### Table: minimum direct gap and ionisation energy of films with (010) faces

Runs in GPAW with PBE0@PBE gave the minimum direct gap and ionisation energy of the 13 films with (010) faces listed in the table. Geometry: relaxed with r2SCAN prior to the calculations recorded here.

| crystal | crystal structure | film | minimum direct gap (eV) | ionisation energy (eV) |
|---|---|---|---|---|
| Pb3Se2S(010) | Immm | 9.1 Å | 2.0 | 5.20 |
| TlAgSe(010) | Pnma | 6.9 Å | 2.3 | 5.76 |
| Al4GaSb5(010) | Imm2 | 10.9 Å | 2.4 | 5.43 |
| AlGaInAs3(010) | Imm2 | 8.2 Å | 2.5 | 5.75 |
| In2O3(010) | Pbcn | 5.5 Å | 2.7 | 7.95 |
| Al3As2P(010) | Imm2 | 17.9 Å | 2.9 | 6.19 |
| Al4As3P(010) | Cm | 9.9 Å | 3.2 | 6.29 |
| AlGaIn2P4(010) | Cm | 4.0 Å | 3.6 | 6.40 |
| Lu2Se3(010) | Immm | 5.5 Å | 3.7 | 6.72 |
| Ga3AlN4(010) | Cm | 6.3 Å | 4.0 | 7.08 |
| SnSiO4(010) | Cmmm | 12.9 Å | 4.2 | 8.98 |
| Ta2O5(010) | Cmmm | 19.5 Å | 4.5 | 7.21 |
| NaNO2(010) | Imm2 | 10.8 Å | 4.8 | 7.96 |

In most cases, a crystal with a higher ionisation energy also showed a larger minimum direct gap. Against this tendency, the minimum direct gap of In2O3(010) (2.7 eV) was smaller than that of AlGaIn2P4(010) (3.6 eV), even though In2O3(010) had the higher ionisation energy (7.95 eV against 6.40 eV). The mean ionisation energy was 8.03 eV among the 4 crystals that contain oxygen and 6.09 eV among the rest. The ionisation energy of In2O3(010) (7.95 eV) was close to that of NaNO2(010) (7.96 eV). Their minimum direct gap still differed clearly, at 2.7 eV against 4.8 eV.